### Computed formation energy, minimum optical phonon frequency and volume per atom for a set of crystals with the half-Heusler structure

We begin with a table of 8 crystals with the half-Heusler structure and their formation energy, minimum optical phonon frequency and volume per atom. The values come from calculations with MACE-MPA-0, carried out in MACE 0.3.16.

```
crystal  formation energy (eV/atom)  min. optical phonon at Γ (cm⁻¹)  volume per atom (Å³)
KNaO                         -1.137                            160.4                19.133
CsNaSe                       -0.932                             63.7                42.233
TbNiSb                       -0.910                            149.9                21.644
LuAlAu                       -0.623                            112.5                23.153
InNiSb                       -0.156                            127.8                20.878
TiFeSn                       -0.130                            135.7                18.045
PtSiGe                       -0.027                             71.0                17.106
NiMoSi                        0.010                            173.4                14.579
```

There is a tendency in the table for the volume per atom to be smaller where the formation energy is higher. The tendency is not without exceptions. Compare LuAlAu with KNaO: the formation energy of LuAlAu, -0.623 eV/atom, is higher than the -1.137 eV/atom of KNaO, and yet the volume per atom of LuAlAu, 23.153 Å³, is larger than that of KNaO, 19.133 Å³. The volume per atom of CsNaSe, 42.233 Å³, is the largest in the table, while that of NiMoSi, 14.579 Å³, is the smallest.